**Comparing crystals of two elements by Fermi velocity and density of states near the Fermi level**

Using LDA in CP2K, we calculated the Fermi velocity and density of states near the Fermi level of 11 crystals of two elements, and the results are collected in the table below. The structures used here come from an earlier relaxation with PBE, a different method from the one used for the values. The mean atomic mass in the table is not a calculated result, but follows directly from each formula.

| crystal | mean Fermi velocity (×10⁵ m/s) | DOS within 0.2 eV of the Fermi level (states/eV per atom) | mean atomic mass (u) |
|---|---|---|---|
| ScH2 (fluorite) | 5.5 | 0.242 | 15.7 |
| YC2 (I4/mmm) | 9.5 | 0.260 | 37.6 |
| Ti2O (CdI2 type) | 3.7 | 0.370 | 37.2 |
| MoC (NiAs type) | 3.7 | 0.389 | 54.0 |
| Fe3Co (Fm-3m) | 4.8 | 0.472 | 56.6 |
| VN (wurtzite) | 2.2 | 0.507 | 32.5 |
| CrSb (NiAs type) | 4.7 | 0.546 | 86.9 |
| MnZn3 (Cu3Au type) | 5.2 | 0.569 | 62.8 |
| CrP (NiAs type) | 3.5 | 0.637 | 41.5 |
| CrPb (NiAs type) | 4.4 | 0.796 | 129.6 |
| Fe3Ge (Cu3Au type) | 2.8 | 0.837 | 60.0 |

For density of states near the Fermi level, Fe3Ge sits at the upper end of the table with 0.837 states/eV per atom and ScH2 at the lower end with 0.242 states/eV per atom. The mean atomic mass and the density of states near the Fermi level move together for most of these crystals, a higher mean atomic mass generally coming with a higher density of states near the Fermi level. The comparison of YC2 with VN goes against the trend. With 37.6 u to 32.5 u, YC2 has the higher mean atomic mass, but with 0.260 states/eV per atom to 0.507 states/eV per atom, its density of states near the Fermi level is the lower of the two. The same thing happens with Fe3Co and CrP, whose mean atomic masses are 56.6 u and 41.5 u respectively. Despite the higher mean atomic mass, Fe3Co ends up with a density of states near the Fermi level of 0.472 states/eV per atom, which is lower than the 0.637 states/eV per atom of CrP. A mean density of states near the Fermi level of 0.660 states/eV per atom for the 3 crystals that contain chromium compares with 0.456 states/eV per atom for all the others.